# Films that contain tantalum: calculated mean nearest-neighbour distance and surface energy

Calculations with PET-OMat-S in UPET provided the mean nearest-neighbour distance and surface energy of the 14 films that contain tantalum listed here.

| crystal | crystal structure | film | mean nearest-neighbour distance (Å) | surface energy (J/m²) |
|---|---|---|---|---|
| TaNbAl6(010) | C2/m | 5.8 Å | 2.710 | 1.9 |
| Ta4W(100) | I4/m | 7.3 Å | 2.738 | 2.8 |
| Ta3Nb2C5(010) | Immm | 4.4 Å | 2.170 | 1.4 |
| TaNb3As2P2(010) | Cm | 8.4 Å | 2.505 | 2.4 |
| TaNbO5(010) | Cm | 7.7 Å | 1.881 | 0.6 |
| TaCo3(0001) | R-3m | 16.7 Å | 2.502 | 2.4 |
| Ta4NbC4(001) | I4/m | 6.7 Å | 2.146 | 1.7 |
| TaSiAs(100) | P4/nmm | 7.0 Å | 2.588 | 1.9 |
| TiTa2Ru3(101) | P4/mmm | 8.7 Å | 2.611 | 2.5 |
| TaCo2Cu(11-20) | P3m1 | 5.3 Å | 2.432 | 1.6 |
| TaTlS3(010) | Pnma | 5.2 Å | 2.396 | 0.3 |
| TaNi2(001) | I4/mmm | 11.7 Å | 2.570 | 2.4 |
| Y4TaN5(110) | I4 | 21.1 Å | 2.228 | 1.4 |
| TaAl(11-20) | WC type | 4.4 Å | 2.716 | 1.8 |

Among these crystals, the surface energy is highest for Ta4W(100), at 2.8 J/m², and lowest for TaTlS3(010), at 0.3 J/m². The mean nearest-neighbour distance and the surface energy tend to rise together: a larger mean nearest-neighbour distance usually comes with a higher surface energy. TaAl(11-20) and TaNb3As2P2(010) run against this tendency. The mean nearest-neighbour distance is 2.716 Å for TaAl(11-20) and 2.505 Å for TaNb3As2P2(010), but the surface energy of TaAl(11-20), 1.8 J/m², is lower than that of TaNb3As2P2(010), 2.4 J/m².